The table below lists the Poisson's ratio, Debye temperature and Young's modulus of 19 crystals of space group Cmmm, calculated with PBEsol in VASP.

| crystal | Poisson's ratio | elastic Debye temperature (K) | Young's modulus (GPa) |
|---|---|---|---|
| Si3CO8 | 0.282 | 934.63 | 323 |
| Sc3GaN4 | 0.235 | 777.87 | 336 |
| RuGeO4 | 0.302 | 634.73 | 289 |
| NbAsO4 | 0.292 | 559.59 | 206 |
| YNbO4 | 0.313 | 546.08 | 204 |
| ZrHfCo4Si4 | 0.260 | 541.12 | 294 |
| YTaO4 | 0.312 | 476.27 | 210 |
| ZrHfNi4Si4 | 0.298 | 475.15 | 229 |
| KTaO3 | 0.304 | 433.79 | 166 |
| Al3Cu5 | 0.313 | 432.80 | 158 |
| Al4Ni3Pt | 0.328 | 425.52 | 186 |
| Al3Pd5 | 0.326 | 387.55 | 188 |
| NaCoF4 | 0.314 | 356.19 | 56 |
| Nb3Cu | 0.369 | 318.06 | 139 |
| TaW | 0.360 | 277.64 | 222 |
| Na2YTe2F | 0.279 | 243.19 | 51 |
| Sn4TeSe3 | 0.266 | 236.66 | 75 |
| Al3Sn | 0.423 | 197.20 | 30 |
| SnPb3Te4 | 0.242 | 195.11 | 70 |

Of the crystals in the table, Si3CO8 had the highest Debye temperature (934.63 K) and SnPb3Te4 the lowest Debye temperature (195.11 K). As a tendency, a higher Young's modulus went with a higher Debye temperature in this table. The trend did not hold for TaW and KTaO3: TaW had the higher Young's modulus (222 GPa, against 166 GPa for KTaO3), but its Debye temperature, 277.64 K, was lower than that of KTaO3, 433.79 K.

The calculations did not establish that every crystal here can be made. Several are so far only on paper.